Computed maximum zone-centre phonon frequency without LO shift and longitudinal speed of sound for a set of crystals with the half-Heusler structure

This section collects the maximum zone-centre phonon frequency without LO shift and longitudinal speed of sound of 12 crystals with the half-Heusler structure. Every value was obtained from PBEsol calculations carried out in VASP.

```
crystal  max. phonon at Γ, no LO shift (cm⁻¹)  longitudinal speed of sound (km/s)
CoSiGe                                 298.22                               5.869
NaAlGe                                 268.95                               5.365
AlGaCu                                 259.71                               5.233
LuNiP                                  250.71                               4.753
ScPdSn                                 210.46                               4.627
ZrRuSb                                 187.48                               5.068
LuZnSn                                 180.55                               3.411
HfPdPb                                 178.29                               3.946
LaNiSb                                 165.23                               4.341
YPtBi                                  163.99                               3.786
InNiBi                                 145.40                               3.518
CdPtPb                                 123.61                               3.067
```

The two ends of the range in maximum zone-centre phonon frequency without LO shift are marked by CoSiGe, with 298.22 cm⁻¹, and by CdPtPb, with 123.61 cm⁻¹. On the whole, the maximum zone-centre phonon frequency without LO shift follows the longitudinal speed of sound, with crystals of higher longitudinal speed of sound mostly showing a higher maximum zone-centre phonon frequency without LO shift. The trend does not hold for every pair. For LaNiSb the longitudinal speed of sound is 4.341 km/s, higher than the 3.411 km/s of LuZnSn, but the maximum zone-centre phonon frequency without LO shift of LaNiSb is 165.23 cm⁻¹, which is lower than the 180.55 cm⁻¹ found for LuZnSn.